## Computed band gaps of crystals that contain magnesium

We calculated band gaps for 15 crystals that contain magnesium. The runs used HSE06@PBE in GPAW. Results are in the table. The input structures had already been relaxed using PBE. Unlike the other columns, mean atomic mass is not a calculated value. It is set by the formula.

| crystal | structure | mean atomic mass (u) | band gap (eV) |
|---|---|---|---|
| Mg3Br4F2 | I4/mmm | 47.8 | 4.5 |
| MgSe | zinc blende | 51.6 | 3.4 |
| Mg2Zn4SeS5 | P3m1 | 45.8 | 2.8 |
| CaMg2Sb2 | P-3m1 | 66.4 | 1.4 |
| Mg3ZnO4 | Imm2 | 25.3 | 4.1 |
| MgCd2S3 | P3m1 | 57.6 | 2.4 |
| MgZnSiGeO6 | R3 | 28.6 | 5.2 |
| MgZnS2 | P3m1 | 38.5 | 3.5 |
| MgTlH3 | cubic perovskite | 46.3 | 1.4 |
| Mg4CdO5 | Immm | 29.0 | 3.7 |
| MgGaInO4 | Imma | 39.0 | 3.6 |
| Mg3Cd3Te5S | P31m | 90.0 | 2.0 |
| MgZn2Se3 | Pmm2 | 65.3 | 2.5 |
| MgSiP2 | I-42d | 28.6 | 2.0 |
| CaMgF4 | Cmmm | 23.4 | 8.9 |

In most cases, a larger band gap goes with a lower mean atomic mass. The trend fails for Mg3Br4F2 and MgSiP2. Of the two, Mg3Br4F2 has the larger band gap, at 4.5 eV against 2.0 eV. Yet its mean atomic mass of 47.8 u is higher than the 28.6 u of MgSiP2.